### Computed values of maximum atomic spin moment, degree of spin polarisation near the Fermi level and formation energy for crystals that contain platinum

For 8 crystals that contain platinum, the maximum atomic spin moment, degree of spin polarisation near the Fermi level and formation energy were calculated with PBEsol, using VASP, and the results are collected in the following table.

| crystal | max. spin moment of an atom (μB) | degree of spin polarisation (%) | formation energy (eV/atom) |
|---|---|---|---|
| MnCoPdPt (Pmmm) | 3.33 | 18.33 | -0.11 |
| Fe5Pt2 (C2/m) | 2.69 | 52.09 | 0.00 |
| CoCu5Pt (Cm) | 1.55 | 53.56 | 0.03 |
| Fe3NiPt2 (P4/mmm) | 2.96 | 68.39 | -0.02 |
| CoNiPdPt (Pm) | 1.90 | 63.48 | -0.02 |
| MnAl5Co2AuPt (Pm) | 1.60 | 24.91 | -0.54 |
| MnFeNiPt (P4/mmm) | 3.19 | 34.23 | -0.06 |
| FeNi4Pd2Pt (Pmm2) | 2.92 | 52.96 | -0.03 |

On the whole, a higher formation energy is accompanied by a higher degree of spin polarisation near the Fermi level, though some exceptions occur. Exceptions do occur. For CoCu5Pt, a formation energy of 0.03 eV/atom is found together with a degree of spin polarisation near the Fermi level of 53.56 %, and for Fe3NiPt2, a formation energy of -0.02 eV/atom together with a degree of spin polarisation near the Fermi level of 68.39 %. Thus CoCu5Pt has the higher formation energy, but its degree of spin polarisation near the Fermi level is lower. The highest formation energy in the table is found for CoCu5Pt, at 0.03 eV/atom, and the lowest formation energy for MnAl5Co2AuPt, at -0.54 eV/atom. The table may be divided into the 3 crystals that contain manganese and the others. The mean formation energy is -0.24 eV/atom in the first group and -0.01 eV/atom in the second. Whether all of these crystals can actually be made is not shown by calculations of this kind, and some exist only on paper.